**Results for crystals of two elements: density of states near the Fermi level and density**

This entry records density of states near the Fermi level and density of 15 crystals of two elements. The values were calculated with WC, using Quantum ESPRESSO 7.5.

| crystal | DOS within 0.2 eV of the Fermi level (states/eV per atom) | density (g/cm³) |
|---|---|---|
| TaRu3 (Cu3Au type) | 1.1 | 14.0 |
| ZrW2 (cubic Laves) | 0.4 | 13.9 |
| TaO (Pm-3m) | 0.3 | 13.2 |
| MnAu (CsCl type) | 0.6 | 13.2 |
| LaAu2 (P6/mmm) | 0.8 | 12.6 |
| HfZn2 (cubic Laves) | 1.2 | 10.9 |
| FeNi2 (CdI2 type) | 0.9 | 9.0 |
| FeCo (CsCl type) | 0.7 | 8.6 |
| ZrNb2 (cubic Laves) | 1.8 | 7.8 |
| Zr2Zn (I4/mmm) | 1.1 | 7.0 |
| ZrV2 (cubic Laves) | 1.9 | 6.7 |
| LaGa2 (P6/mmm) | 0.6 | 6.7 |
| AlSb (I-4m2) | 0.4 | 5.4 |
| TiAl3 (Cmmm) | 0.5 | 3.4 |
| ScAl3 (Cu3Au type) | 0.3 | 3.1 |

In density, the table spanned 3.1 g/cm³ (ScAl3) to 14.0 g/cm³ (TaRu3). The density of states near the Fermi level and the density did not follow each other in any clear way here. Averaged over the 3 crystals that contain aluminium, the density was 4.0 g/cm³. For the rest it was 10.3 g/cm³.